**Computed Young's modulus, lattice parameter a and bulk modulus for crystals with the Heusler structure**

The table brings together 10 crystals with the Heusler structure and their Young's modulus, lattice parameter a and bulk modulus, every figure the result of a calculation with MACE-MPA-0, run in MACE 0.3.16.

```
crystal,Young's modulus (GPa),a (Å),bulk modulus (GPa)
VAlCo2,137.96,5.75,199.0
Ni2AuSn,81.33,6.18,157.3
InNi2Sn,44.61,6.33,109.4
AlOs2Mo,248.33,6.10,363.9
Li2TiAl,117.83,6.16,53.0
Li2LaGa,69.98,6.87,52.2
Li2MgPb,31.65,6.86,22.5
V2CrFe,264.56,5.78,238.8
LiZn2Ru,87.05,6.05,90.6
Ni2CuSn,79.08,5.97,152.6
```

Where the bulk modulus is higher, the Young's modulus is usually higher as well. One pair that breaks the pattern is Ni2CuSn and Li2TiAl. Although Ni2CuSn has a higher bulk modulus (152.6 GPa, compared with 53.0 GPa for Li2TiAl), its Young's modulus is lower (79.08 GPa, compared with 117.83 GPa). A mean bulk modulus of 54.6 GPa for the 4 crystals that contain lithium compares with 203.5 GPa for all the others. The bulk modulus spans the range from 22.5 GPa for Li2MgPb to 363.9 GPa for AlOs2Mo.